# Maximum atomic spin moment and degree of spin polarisation near the Fermi level for a set of crystals that contain boron

The table covers 16 crystals that contain boron. Each row gives maximum atomic spin moment and degree of spin polarisation near the Fermi level as calculated with r2SCAN, using the unnamed plane-wave code. For the structures, I rely on relaxations done with PBE before the present calculations.

| crystal | max. spin moment of an atom (μB) | degree of spin polarisation (%) |
|---|---|---|
| VFeB2 (Amm2) | 2.04 | 2.6 |
| FePdB2 (I-4m2) | 1.52 | 5.4 |
| MnAl2B6 (R-3m) | 3.04 | 6.1 |
| Al2FeB6 (R-3m) | 2.40 | 6.2 |
| FeNiB2 (I-4m2) | 1.63 | 14.8 |
| Mn6Zn2BN (P4/mmm) | 3.00 | 16.1 |
| TiFeB2 (Pmn2_1) | 2.09 | 20.9 |
| Mn2WB4 (Immm) | 2.11 | 28.8 |
| Al2CoB6 (R-3m) | 1.90 | 34.3 |
| FeB (Pnma) | 2.00 | 40.4 |
| FeCo3B2 (Fmm2) | 2.64 | 48.3 |
| Zn2Co6BN (P4/mmm) | 1.48 | 48.9 |
| FeCoB2 (Pmn2_1) | 1.81 | 51.4 |
| FeCoB2 (P2_1/m) | 1.63 | 54.0 |
| Fe3CoB2 (Fmm2) | 2.50 | 58.0 |
| Zn2Fe6BN (P4/mmm) | 2.32 | 64.6 |

VFeB2 has the lowest degree of spin polarisation near the Fermi level, 2.6 %, and Zn2Fe6BN the highest, 64.6 %. I see no clear relation between the maximum atomic spin moment and the degree of spin polarisation near the Fermi level in this table. Of the crystals in the table, 6 contain cobalt. Their mean degree of spin polarisation near the Fermi level is 49.1 %, against 20.6 % for the others.